Crystals that contain nitrogen: minimum direct gap, volume per atom and effective electron mass

Using VASP with PBEsol, the minimum direct gap, volume per atom and effective electron mass were calculated for 12 crystals that contain nitrogen, and the results are collected in the table below.

\begin{tabular}{lrrr}
\hline
crystal & minimum direct gap (eV) & volume per atom (Å³) & electron mass (mₑ) \\
\hline
ScB4N5 (R3m) & 2.045 & 7.164 & 2.66 \\
AlB3N4 (Pm) & 3.534 & 7.521 & 0.63 \\
Li3N (P6\_3/mmc) & 2.130 & 8.428 & 0.33 \\
YAl6GaN8 (C2/m) & 2.750 & 9.370 & 0.52 \\
Y2Al5N7 (R-3m) & 1.373 & 9.982 & 0.39 \\
Sc2AlGaN4 (Cm) & 1.440 & 10.123 & 0.38 \\
GaIn3N4 (R-3m) & 0.371 & 11.781 & 0.08 \\
YSc2InN4 (P2/m) & 0.693 & 12.323 & 0.27 \\
YAl2N3 (Cmc2\_1) & 2.364 & 12.362 & 0.59 \\
Y2ScGaN4 (C2/m) & 1.271 & 12.534 & 0.27 \\
ScGaInBN4 (P2/m) & 1.657 & 12.757 & 0.32 \\
YGaIn2N4 (I-4) & 1.248 & 14.895 & 0.22 \\
\hline
\end{tabular}

When the crystals are compared, those with a larger volume per atom usually show a smaller effective electron mass, though there may be exceptions. YAl2N3 departs from this tendency: its volume per atom is larger than that of Li3N (12.362 Å³ against 8.428 Å³), yet its effective electron mass is larger (0.59 mₑ against 0.33 mₑ). The same kind of deviation appears for ScGaInBN4 and GaIn3N4. The volume per atom of ScGaInBN4 is larger (12.757 Å³ against 11.781 Å³), while its effective electron mass, 0.32 mₑ, is larger than the value of 0.08 mₑ for GaIn3N4. Looking at the volume per atom, the two ends of the range are YGaIn2N4 with 14.895 Å³ and ScB4N5 with 7.164 Å³. The 4 crystals that contain indium have a mean volume per atom of 12.939 Å³, while the others have a mean volume per atom of 9.685 Å³.